**Crystals of space group Pmm2 that contain oxygen and their band gaps**

For 12 crystals of space group Pmm2 that contain oxygen, the band gaps given below were obtained from PBEsol calculations carried out in SIESTA 5.4.2. The mean atomic mass is included for reference. It is derived from the formula rather than from the calculations.

| crystal | band gap (eV) | mean atomic mass (u) |
|---|---|---|
| Sr2TaBiO6 | 1.75 | 66 |
| LaTaSn2O6 | 0.94 | 65 |
| HfTi3Se5O3 | 0.00 | 64 |
| BaZr2PbO6 | 3.26 | 62 |
| Sr2LaTaO6 | 2.42 | 59 |
| Sr2NbBiO6 | 1.32 | 57 |
| ZrHf2NbO8 | 0.00 | 56 |
| BaZr2SnO6 | 2.87 | 53 |
| W3MoO12 | 0.20 | 52 |
| Zr3HfO8 | 4.03 | 48 |
| K2TaNbO6 | 1.66 | 45 |
| Ca2TiNbO6 | 0.00 | 32 |

A comparison of the band gap and mean atomic mass columns reveals no consistent trend. For the crystals that contain zirconium, 4 in number, the band gap averages 2.54 eV. The others average 1.04 eV.